The following 13 crystals with the wurtzite structure were calculated with LDA in Quantum ESPRESSO 7.5, and the table gives their lattice parameter c and maximum zone-centre phonon frequency without LO shift.

```
crystal	c (Å)	max. phonon at Γ, no LO shift (cm⁻¹)
BN	4.175	1133.8
BP	5.244	817.3
AlN	4.954	731.2
InN	5.655	579.2
ZnO	5.159	557.8
LiF	4.644	556.2
BeTe	6.471	518.3
CdO	5.539	445.5
AlP	6.299	440.3
GaP	6.265	374.9
InP	6.747	335.2
AlSb	7.092	325.7
GaSb	7.022	227.9
```

AlSb has the largest lattice parameter c in this set (7.092 Å). The smallest value is that of BN (4.175 Å). In general, the lattice parameter c is smaller where the maximum zone-centre phonon frequency without LO shift is higher. The relation is a tendency, not a rule. BP and LiF do not follow this tendency. BP has the higher maximum zone-centre phonon frequency without LO shift (817.3 cm⁻¹ against 556.2 cm⁻¹), but its lattice parameter c (5.244 Å) is larger than that of LiF (4.644 Å). The same inconsistency appears for BeTe relative to GaP. BeTe has the higher maximum zone-centre phonon frequency without LO shift (518.3 cm⁻¹ vs. 374.9 cm⁻¹), whereas its lattice parameter c is larger (6.471 Å vs. 6.265 Å).